## Band gap, maximum atomic spin moment and energy above the bulk computed for sheets that contain chlorine

Below are calculated values of the band gap, maximum atomic spin moment and energy above the bulk for 9 sheets that contain chlorine, obtained with rev-vdW-DF2 in VASP 6.6.1.

| crystal | form | band gap (eV) | max. spin moment of an atom (μB) | energy above the bulk (J/m²) |
|---|---|---|---|---|
| Ag2ReCl6 | 2 layers | 0.65 | 2.271 | 0.28 |
| Ni2BrCl3 | 2 layers | 0.64 | 1.425 | 0.23 |
| Cr3AlCl4O4 | 2 layers | 0.82 | 2.826 | 0.23 |
| CrPCl | single layer | 0.70 | 2.356 | 0.37 |
| TiNiCl6 | 2 layers | 1.19 | 1.391 | 0.23 |
| CdCoCl4 | 2 layers | 0.37 | 2.497 | 0.22 |
| MnFeCl4 | single layer | 0.00 | 4.411 | 0.22 |
| FeNiCl4 | single layer | 0.00 | 3.544 | 0.24 |
| FeClO | single layer | 0.00 | 3.361 | 0.23 |

For the 3 crystals that contain iron, the mean band gap comes to 0.00 eV, and for the rest it comes to 0.73 eV. There is a general tendency for the band gap to be smaller where the maximum atomic spin moment is larger. Cr3AlCl4O4 and Ni2BrCl3 run against this tendency. Although the maximum atomic spin moment of Cr3AlCl4O4 is larger, 2.826 μB as against 1.425 μB, its band gap (0.82 eV) is larger than that of Ni2BrCl3 (0.64 eV).